Here we have calculated the mean nearest-neighbour distance and density for 10 crystals that contain palladium, using PET-OMAD-S as the method and UPET as the program, and collected the results in a table. One column needs no calculation at all: the mean atomic mass comes straight from the formula of each crystal.

```
crystal        structure  mean atomic mass (u)  mean nearest-neighbour distance (Å)  density (g/cm³)
Li3ScPd4           Im-3m                  61.4                                2.629              7.3
CaPd2        cubic Laves                  84.3                                2.844              7.6
Ag3PdSn4            P2/m                 113.1                                2.746              8.6
In3Au2PdSn6           Cm                 129.8                                2.799              8.7
Pd2SiGe             P2_1                  78.4                                2.484              8.8
Ti2Pd3              Cmcm                  83.0                                2.618              9.2
PdPt2Te6             R-3                 140.2                                2.705              9.7
Cu2PdSn           P2_1/m                  88.1                                2.603             10.1
PdPtSiGe              Cc                 100.6                                2.457             10.9
PdPt5SiGe2          Amm2                 139.5                                2.480             15.7
```

As a rule of thumb for this table, a higher density mostly comes with a smaller mean nearest-neighbour distance, even if not every pair of crystals follows it. An exception can be found in In3Au2PdSn6 and Li3ScPd4. With 8.7 g/cm³, In3Au2PdSn6 has a higher density than Li3ScPd4 with 7.3 g/cm³, yet its mean nearest-neighbour distance (2.799 Å) is larger than the mean nearest-neighbour distance of Li3ScPd4 (2.629 Å). Likewise, PdPt2Te6 and Pd2SiGe do not follow the pattern. With 9.7 g/cm³, PdPt2Te6 has the higher density, compared with 8.8 g/cm³ for Pd2SiGe, and yet the mean nearest-neighbour distance of PdPt2Te6, which is 2.705 Å, is larger than that of Pd2SiGe, which is 2.484 Å. Of all the crystals listed, CaPd2 has the largest mean nearest-neighbour distance (2.844 Å) and PdPtSiGe the smallest (2.457 Å).

It is worth remembering that such calculations say nothing about whether each of these crystals can be produced, and a few of them exist only on paper.